Computed change in volume per atom and density of states near the Fermi level across point defects in crystals that contain cadmium

This entry collects 18 point defects in crystals that contain cadmium. For each one, the change in volume per atom and density of states near the Fermi level were calculated with PBEsol, and the runs were done in Quantum ESPRESSO 7.5.

| crystal | crystal structure | defect | change in volume (%) | DOS within 0.4 eV of the Fermi level (states/eV per atom) |
|---|---|---|---|---|
| CdCoO2 | R-3m | 25% Ga | -2.30 | 0.680 |
| Cd | hcp | 6.25% Al | -1.74 | 0.282 |
| CdO | rock salt | Al-doped, cell of 32 atoms | -1.61 | 0.040 |
| LiLaCdP2 | Pmmm | 25% Ga | -1.00 | 0.284 |
| Cd3Au | Cu3Au type | Pt-doped, cell of 32 atoms | -0.69 | 0.246 |
| InCdAu2Sn | P-6m2 | 16.7% Ag | -0.44 | 0.357 |
| TaCd3 | P4/mmm | Ti-doped, +0.5% biaxial strain in the (001) plane, cell of 32 atoms | 0.03 | 0.440 |
| Cd2Rh | P4/mmm | 12.5% Pd, −0.8% biaxial strain in the (001) plane | 0.08 | 0.351 |
| In3Cd5 | P3m1 | 20% Mg | 0.42 | 0.397 |
| CdGeN2 | P3m1 | 12.5% C | 0.43 | 0.197 |
| BaCd11 | I4_1/amd | In-doped, cell of 24 atoms | 0.78 | 0.307 |
| Ca2Cd6SiGe | P4mm | 16.7% In | 0.96 | 0.381 |
| Li2CdAu | Heusler | 12.5% Hg | 1.00 | 0.289 |
| Ca2AlCd2As | P-6 | Pb-doped, cell of 36 atoms | 1.31 | 0.271 |
| TiCdNi | P-62m | 16.7% Au | 2.42 | 0.878 |
| Na2CdPb | F-43m | Bi-doped, cell of 32 atoms | 2.70 | 0.279 |
| Cd3Se2S | P-3m1 | Sb-doped, cell of 24 atoms | 2.79 | 0.258 |
| CdSnP2 | R3m | 25% Te | 10.90 | 0.274 |

The density of states near the Fermi level spans a range from 0.040 states/eV per atom for Al-doped CdO up to 0.878 states/eV per atom for TiCdNi with 16.7% Au, which mark the lowest and highest values in the set. There is no clear trend linking the density of states near the Fermi level to the change in volume per atom in this set. Bi-doped Na2CdPb and CdSnP2 with 25% Te are almost equal in density of states near the Fermi level, at 0.279 states/eV per atom and 0.274 states/eV per atom. In change in volume per atom they are clearly apart, at 2.70 % and 10.90 %.